The table lists the volume per atom and shortest interatomic distance of 6 crystals of space group P6_422. All values were calculated with PBE in the unnamed code.

```
crystal  volume per atom (Å³)  shortest distance (Å)
AlP                     18.60                  2.409
NbSi2                   14.74                  2.575
BeS                     13.44                  2.162
VSi2                    12.78                  2.482
BP                      10.86                  2.012
GaN                     10.75                  2.010
```

Crystals with a larger volume per atom mostly have a larger shortest interatomic distance as well. AlP does not fit this pattern when set beside NbSi2. Its volume per atom is larger, 18.60 Å³ against 14.74 Å³. Its shortest interatomic distance is smaller, 2.409 Å against 2.575 Å. The largest shortest interatomic distance in the table belongs to NbSi2, with 2.575 Å. The smallest belongs to GaN, with 2.010 Å.